## Calculated change in volume per atom and distance to the site's neighbours of point defects in crystals that contain germanium

This table holds 16 point defects in crystals that contain germanium. The change in volume per atom and distance to the site's neighbours shown for each were calculated with r2SCAN in VASP 6.6.1.

| crystal | crystal structure | defect | change in volume (%) | mean distance to neighbours (Å) |
|---|---|---|---|---|
| Ge4Sn3Te6Se | Cm | Ga-doped, cell of 42 atoms | -0.3 | 3.07 |
| CuAgHgGeTe4 | I-4 | Sb-doped, cell of 32 atoms | 1.9 | 2.86 |
| Ru4Si3Ge | R3 | As-doped, cell of 32 atoms | 0.4 | 2.76 |
| Ta2W3Si8Ge2 | Fmm2 | 25% Bi | 2.7 | 2.75 |
| ZrHfGe2S2 | P4mm | 12.5% Si | -0.5 | 2.68 |
| Ti2GeC | P6_3/mmc | 25% Si | 5.1 | 2.65 |
| SiGe3 | P-6m2 | 16.7% In | 5.4 | 2.64 |
| Co4Si3Ge | R3 | Sn-doped, cell of 32 atoms | 2.1 | 2.63 |
| GeSn | zinc blende | 6.25% In | -0.1 | 2.63 |
| Ca3GeO | Pm-3m | Se-doped, cell of 40 atoms | 5.8 | 2.60 |
| Si9Ge | R3m | In-doped, cell of 30 atoms | 1.8 | 2.55 |
| SiGe5Sn2 | P3m1 | 5% P | -0.5 | 2.54 |
| Si3Ge | Pm | In-doped, cell of 24 atoms | 2.0 | 2.54 |
| Si8Ge7C | Amm2 | 14.3% As | -0.3 | 2.39 |
| GePb4C3 | P-4m2 | 8.33% B | -0.1 | 2.34 |
| Ge2SiN4 | R3m | Ga-doped, cell of 28 atoms | 2.3 | 1.93 |

Averaged over the 3 crystals that contain tin, the change in volume per atom is -0.3 %, against 2.2 % for the rest. Distance to the site's neighbours does not follow change in volume per atom here in any way I can make out.